For 7 crystals of space group R3m, the formation energy and band gap below were computed with PBE using Quantum ESPRESSO 7.5. No calculation is needed for the mean atomic mass: the formula gives it.

```
crystal   mean atomic mass (u)  formation energy (eV/atom)  band gap (eV)
Ge3SnPb4                145.67                        0.23          0.000
AgBS2                    45.70                        0.04          0.544
In4AsP2N                 76.27                       −0.02          0.000
ScInN2                   46.95                       −0.76          1.200
Ti4VCN4                  31.04                       −1.44          0.000
Mg5Zn3O8                 27.85                       −2.11          1.875
TiSiO4                   23.32                       −2.90          3.672
```

Where the band gap is larger, the mean atomic mass tends to be lower. ScInN2 goes against this: its band gap is larger than that of Ti4VCN4 (1.200 eV against 0.000 eV), yet its mean atomic mass is higher (46.95 u against 31.04 u).